We calculated the net spin moments per atom of 11 crystals of space group P4mm with PBE. The calculations were run in SIESTA 5.4.2. The results are in the table. The crystal structures were relaxed with PBEsol before these calculations. We did not calculate the mean atomic mass. It comes directly from the formula of each crystal.

```
crystal      mean atomic mass (u)  net moment per atom (μB)
Al3CoNiRh                    50.2                     0.084
CoNiBi2O6                    63.2                     0.152
AlGaCoPd                     65.5                     0.125
Mn3In2Ru3C2                  72.2                     0.739
MnNi9PtRu                    73.3                     0.786
MnNi9PdPt                    73.7                     0.828
Fe2CoPt                      91.4                     1.906
MnCoNiPt                     91.9                     1.581
Co3Ag3Sb2                    93.0                     0.500
Fe2Pd3Pt3                   127.0                     1.070
BaCaMn2Bi4                  140.4                     0.989
```

- Of all the crystals, Fe2CoPt has the largest net spin moment per atom (1.906 μB). Al3CoNiRh has the smallest net spin moment per atom (0.084 μB).
- Crystals with a larger net spin moment per atom mostly have a higher mean atomic mass as well. This is a trend, not a strict rule.
- MnNi9PdPt does not fit the trend when compared with Co3Ag3Sb2. It has the larger net spin moment per atom of the two (0.828 μB and 0.500 μB). However, its mean atomic mass is lower (73.7 u and 93.0 u).
- The mean net spin moment per atom is 1.234 μB for the 5 crystals that contain platinum. It is 0.431 μB for the other crystals.

These calculations do not show whether all of these crystals can be made. Some of them exist only on paper.